**Band gaps of crystals of space group P-4m2**

For this exercise I calculated the band gaps of 9 crystals of space group P-4m2 with WC, running GPAW, and collected the results in the table below. All calculations start from structures relaxed with another method, PBEsol. I did not calculate the mean atomic mass. It comes directly from the chemical formula.

```
crystal        mean atomic mass (u)  band gap (eV)
HgSnS2                           96            0.0
FeCo3Ni3Pd                       64            0.0
MnFeNi3Pd3                       76            0.0
MnFeNi3Pt3                      109            0.0
NaIn3P2Te2                       86            0.2
Al2GaIn3As6                      76            0.3
HfSnO4                           60            1.9
TaAlO4                           45            3.0
Li4Ti2SiSnO10                    24            3.3
```

The 3 crystals that contain oxygen have a mean band gap of 2.7 eV. For the others the mean is 0.1 eV. I see a tendency for band gap and mean atomic mass to move in opposite directions, with some exceptions. Compare NaIn3P2Te2 with FeCo3Ni3Pd: with band gap values of 0.2 eV and 0.0 eV, the band gap of NaIn3P2Te2 is larger. Its mean atomic mass, however, is higher, at 86 u against 64 u.

Measured band gaps are usually larger than those calculated with WC.